**Calculated lattice parameter a, density and band gap of crystals of space group P-4m2 that contain germanium**

The following table gives the lattice parameter a, density and band gap for 11 crystals of space group P-4m2 that contain germanium. Every entry is the result of an LAK calculation performed with VASP.

```
crystal	a (Å)	density (g/cm³)	band gap (eV)
Si7Ge	3.888	2.688	1.111
Si2GeSn	4.132	4.092	0.667
SiGe3	4.030	4.410	0.746
GeSiC2	3.180	4.554	2.270
Ge3C	3.667	5.344	0.000
HfSiGe2	4.131	5.590	0.000
SiGe2Pb	4.218	5.777	0.000
GeSn2C	4.008	5.858	0.000
GePbC2	3.508	8.063	0.374
NiPd2RuGe2	3.772	9.367	0.000
NiPd2PtGe2	3.785	10.937	0.000
```

No crystal in the table exceeds SiGe2Pb in lattice parameter a (4.218 Å), and none falls below GeSiC2 (3.180 Å). I have looked for a pattern linking density and lattice parameter a in these data and found none that is clear. Averaged over the 4 crystals that contain carbon, the lattice parameter a is 3.591 Å. For the remaining crystals the mean is 3.994 Å.